### Crystals of three elements: computed elastic constant C44, maximum zone-centre phonon frequency without LO shift and elastic constant C33

I calculated the elastic constant C44, maximum zone-centre phonon frequency without LO shift and elastic constant C33 of 16 crystals of three elements with PET-OMat-S+D3(BJ) in UPET. The results are in the table.

| crystal | structure | C44 (GPa) | max. phonon at Γ, no LO shift (cm⁻¹) | C33 (GPa) |
|---|---|---|---|---|
| NaAgCl2 | R3m | 0.8 | 231.8 | 25.6 |
| Cd2AsI | R3m | 1.5 | 207.1 | 30.0 |
| GaInSe2 | P-3m1 | 8.6 | 259.6 | 41.3 |
| GaInSe3 | R3m | 9.8 | 281.4 | 50.2 |
| GaInS2 | P3m1 | 11.1 | 329.5 | 43.0 |
| In2SeS | P-3m1 | 11.9 | 275.9 | 39.6 |
| TiPBr | P3m1 | 12.4 | 378.3 | 47.7 |
| Mg3TeSe2 | I-4m2 | 17.9 | 313.3 | 52.1 |
| YPS4 | I-4 | 19.1 | 536.7 | 34.4 |
| SrReH9 | P6_3/mmc | 22.7 | 2144.9 | 86.6 |
| BiSb3Se6 | R3m | 22.8 | 209.3 | 51.3 |
| Bi6TeSe5 | P3m1 | 25.8 | 166.5 | 50.0 |
| TiSiC2 | R3m | 26.2 | 756.9 | 366.7 |
| LaClO | P4/nmm | 30.3 | 456.4 | 102.9 |
| YInN2 | P-4m2 | 39.2 | 558.0 | 128.8 |
| LuTaO4 | R-3m | 154.0 | 710.9 | 331.3 |

The elastic constant C44 is highest for LuTaO4 (154.0 GPa) and lowest for NaAgCl2 (0.8 GPa). In most cases, the crystal with the higher elastic constant C44 also has the higher elastic constant C33. YPS4 and GaInSe3 go against this. The elastic constant C44 of YPS4 is higher (19.1 GPa against 9.8 GPa), but its elastic constant C33 is lower (34.4 GPa against 50.2 GPa). Likewise, the elastic constant C44 of Bi6TeSe5 is higher than that of Mg3TeSe2 (25.8 GPa and 17.9 GPa), yet its elastic constant C33 is lower, with 50.0 GPa for Bi6TeSe5 and 52.1 GPa for Mg3TeSe2. Bi6TeSe5 and TiSiC2 show that a similar elastic constant C44 need not mean a similar elastic constant C33: 25.8 GPa and 26.2 GPa, but 50.0 GPa and 366.7 GPa.